Listed here are 6 crystals of space group P-43m that contain chlorine together with their band gap and lattice parameter a, each calculated with PBEsol in GPAW 26.7.0.

| crystal | band gap (eV) | a (Å) |
|---|---|---|
| Cu4BrCl3 | 0.5 | 5.385 |
| Mg4Cl5F3 | 3.4 | 5.865 |
| Cu4Br3Cl | 0.4 | 5.536 |
| Ca4Cl5F3 | 5.1 | 6.271 |
| Sr4Cl5F3 | 5.1 | 6.577 |
| Cu4ICl3 | 0.6 | 5.479 |

Of the crystals in the table, Sr4Cl5F3 has the largest lattice parameter a (6.577 Å) and Cu4BrCl3 the smallest (5.385 Å). In most cases, a crystal with a larger band gap also has a larger lattice parameter a. Comparing Cu4BrCl3 with Cu4Br3Cl gives a counterexample. The band gap is larger for Cu4BrCl3 (0.5 eV against 0.4 eV), while the lattice parameter a is smaller (5.385 Å against 5.536 Å).